# Crystals that contain lanthanum, with mean nearest-neighbour distance and band gap

Listed: mean nearest-neighbour distance and band gap of 13 crystals that contain lanthanum, computed with revTPSS in VASP.

| crystal | mean nearest-neighbour distance (Å) | band gap (eV) |
|---|---|---|
| La2O3 (P-3m1) | 2.437 | 3.9 |
| KLaZr2O6 (P4/mmm) | 2.231 | 3.1 |
| La2Sn2O7 (Fd-3m) | 2.157 | 2.9 |
| LaTaO4 (P-4m2) | 2.170 | 2.0 |
| LaBi2ClO4 (P4/mmm) | 2.427 | 1.2 |
| LaIr5 (P6/mmm) | 2.711 | 0.0 |
| LaYN2 (P4/mmm) | 2.555 | 0.0 |
| LaCd (CsCl type) | 3.356 | 0.0 |
| LaAs (rock salt) | 3.079 | 0.0 |
| LaAlSi (I4_1md) | 2.708 | 0.0 |
| La2Sb (I4/mmm) | 3.300 | 0.0 |
| LaN (rock salt) | 2.646 | 0.0 |
| LaBi (rock salt) | 3.299 | 0.0 |

A tendency is seen: as the band gap rises, the mean nearest-neighbour distance mostly falls. Against this trend, the mean nearest-neighbour distance of La2O3 (2.437 Å) is larger than that of LaTaO4 (2.170 Å), even though the band gap of La2O3 (3.9 eV) is larger than that of LaTaO4 (2.0 eV). Of all entries, LaCd has the largest mean nearest-neighbour distance (3.356 Å) and La2Sn2O7 the smallest (2.157 Å).